This table covers 11 hafnium-doped crystals. The change in volume per atom, density of states near the Fermi level and substitution energy shown for each were computed with r2SCAN, and the runs were done in the unnamed code.

| crystal | crystal structure | defect | change in volume (%) | DOS within 0.4 eV of the Fermi level (states/eV per atom) | substitution energy (eV) |
|---|---|---|---|---|---|
| Ru | hcp | Hf-doped, cell of 36 atoms | 1.32 | 0.808 | −0.5 |
| Ti2Pd | I4/mmm | Hf-doped, cell of 27 atoms | 1.25 | 0.690 | 0.1 |
| W | bcc | Hf-doped, cell of 32 atoms | 0.71 | 0.386 | −0.1 |
| TiPd3 | P6_3/mmc | Hf-doped, cell of 48 atoms | 0.62 | 0.446 | −0.8 |
| ZrMo2 | I4_1/amd | Hf-doped, −0.8% biaxial strain in the (001) plane, cell of 24 atoms | −0.18 | 0.574 | −0.1 |
| ZrNi2Si2 | I4/mmm | Hf-doped, cell of 25 atoms | −0.32 | 0.573 | 0.4 |
| Pa | fcc | Hf-doped, cell of 27 atoms | −0.44 | 1.679 | 0.2 |
| NaAu2 | cubic Laves | Hf-doped, cell of 24 atoms | −0.93 | 0.349 | 1.7 |
| Y5Si3 | P6_3/mcm | Hf-doped, cell of 32 atoms | −1.65 | 0.597 | 0.6 |
| ThAu | Cmcm | Hf-doped, cell of 24 atoms | −2.01 | 0.930 | 0.7 |
| Ba5Ga5Sn | P-6m2 | Hf-doped, cell of 33 atoms | −3.54 | 0.360 | 2.2 |

Crystals with a larger change in volume per atom mostly have a lower substitution energy, though the trend is not strict. One exception is Hf-doped Ti2Pd, with a change in volume per atom of 1.25 % and a substitution energy of 0.1 eV, compared with Hf-doped TiPd3, with a change in volume per atom of 0.62 % and a substitution energy of −0.8 eV. Its change in volume per atom is larger, but its substitution energy is higher. The substitution energy spans from −0.8 eV for Hf-doped TiPd3 to 2.2 eV for Hf-doped Ba5Ga5Sn. All defects here are neutral. Their energies refer to atoms exchanged with the pure elements.